Below are the volume per atom, Debye temperature and bulk modulus of 14 crystals of space group Cm, all calculated with SevenNet-0 in SevenNet 0.13.0.

```
crystal      volume per atom (Å³)  elastic Debye temperature (K)  bulk modulus (GPa)
TaNb2C3                    11.348                          447.6                 305
Nb3W3C2N4                  10.832                          322.1                 213
FeCoPd4                    14.155                          254.8                 152
AlGa2In3N6                 13.626                          461.9                 150
CoNi2RuSi8                 13.685                          228.2                 148
Ta2VMoO8                   13.906                          335.4                 138
MgCu3O4                    11.827                          275.8                 116
Si10GeSn                   21.530                          423.6                  79
AlGa7SbP7                  21.720                          320.0                  71
Si7Ge4Sn                   22.559                          342.0                  69
Ba3Al2SnO8                 14.441                          384.1                  66
MgCd4Se2S3                 21.526                          251.1                  64
Ga3InSb2AsP                27.376                          207.7                  45
Sn4Se3S5                   25.863                          201.2                  29
```

Of all the crystals here, Ga3InSb2AsP has the largest volume per atom (27.376 Å³) and Nb3W3C2N4 the smallest (10.832 Å³). On the whole, the bulk modulus falls as the volume per atom rises in this table. FeCoPd4 and MgCu3O4 go the other way. The volume per atom is 14.155 Å³ for FeCoPd4 and 11.827 Å³ for MgCu3O4, so larger for FeCoPd4, but the bulk modulus of FeCoPd4 is higher, 152 GPa against 116 GPa.